VASP calculations at the PBE+D4 level provide the electronic permittivities listed here for 7 crystals of two elements. PBE was used beforehand to relax the crystal structures. Mean atomic masses in the table follow from the formulas and are not results of the calculations.

| crystal | electronic relative permittivity | mean atomic mass (u) |
|---|---|---|
| GaP (zinc blende) | 10.62 | 50 |
| BeSe (zinc blende) | 6.01 | 44 |
| BP (zinc blende) | 9.19 | 21 |
| AgI (zinc blende) | 5.08 | 117 |
| AlP (wurtzite) | 8.20 | 29 |
| BeS (zinc blende) | 5.26 | 21 |
| AlP (zinc blende) | 8.14 | 29 |

Of all entries, GaP has the highest electronic permittivity, at 10.62, and AgI the lowest, at 5.08. No clear relation between electronic permittivity and mean atomic mass can be seen in this table. The series BP 9.19, AlP (zinc blende) 8.14, GaP 10.62 changes one element down a group, yet the electronic permittivity does not move steadily either way. Averaged over the 4 crystals that contain phosphorus, the electronic permittivity is 9.04. For the rest it is 5.45.